# Table of refractive index at 589 nm with excitons and exciton binding energy for crystals of space group Fm-3m

For 11 crystals of space group Fm-3m we calculated the refractive index at 589 nm with excitons and exciton binding energy with HSE06+BSE in VASP 6.6.1, and the results are gathered in the table below. The crystal structures used here had been relaxed beforehand with r2SCAN. Note on the columns: the mean atomic mass follows from the formula alone and does not depend on the calculations.

```
crystal    refractive index at 589 nm, with excitons  binding energy of the lowest direct exciton (eV)  mean atomic mass (u)
SrMgTi2O6                                       2.49                                               0.4                 30.37
Sr2NbAlO6                                       2.20                                               0.8                 39.11
Sr2ScNbO6                                       2.28                                               0.5                 40.91
Sr2NbGaO6                                       2.22                                               0.8                 43.39
Sr6TiO8                                         2.00                                               1.4                 46.77
Sr2NbInO6                                       2.19                                               1.0                 47.90
Sr2TaAlO6                                       2.14                                               0.7                 47.92
Sr6ZrO8                                         1.92                                               0.8                 49.66
Ba2ScTaO6                                       2.20                                               0.6                 59.66
Ba2TaFeO6                                       2.36                                               0.5                 60.74
Ba2TaInO6                                       2.13                                               1.2                 66.64
```

On the whole, the exciton binding energy runs against the refractive index at 589 nm with excitons: where the refractive index at 589 nm with excitons is higher, the exciton binding energy tends to be smaller. The tendency does not hold for Sr2NbAlO6 and Sr2TaAlO6. Although the refractive index at 589 nm with excitons of Sr2NbAlO6 is higher (2.20 against 2.14), its exciton binding energy is larger than that of Sr2TaAlO6 (0.8 eV against 0.7 eV).